Crystals that contain lithium: elastic constant C44 and Poisson's ratio

The elastic constant C44 and Poisson's ratio given here for 10 crystals that contain lithium were calculated, with AM05 as the method and SIESTA 5.4.2 as the code.

| crystal | C44 (GPa) | Poisson's ratio |
|---|---|---|
| LiGa2Pt (Heusler) | 71.77 | 0.35 |
| LiGa2Pd (Heusler) | 70.76 | 0.34 |
| LiAg7 (Fm-3m) | 62.03 | 0.33 |
| LiAl (Fd-3m) | 61.27 | 0.21 |
| LiAlGe (half-Heusler) | 58.33 | 0.16 |
| LiNbO3 (R3c) | 54.40 | 0.25 |
| LiGa (Fd-3m) | 53.58 | 0.22 |
| LiCd (Fd-3m) | 39.36 | 0.31 |
| CsLiMoO4 (F-43m) | 17.11 | 0.39 |
| NaLiHgTe2 (P-4m2) | 9.33 | 0.36 |

LiGa2Pt has the highest elastic constant C44 in the table, 71.77 GPa, and NaLiHgTe2 the lowest, 9.33 GPa. In this table, the Poisson's ratio and the elastic constant C44 show no clear relation. For the 3 entries that contain gallium, the elastic constant C44 averages 65.37 GPa. The remaining entries average 43.12 GPa.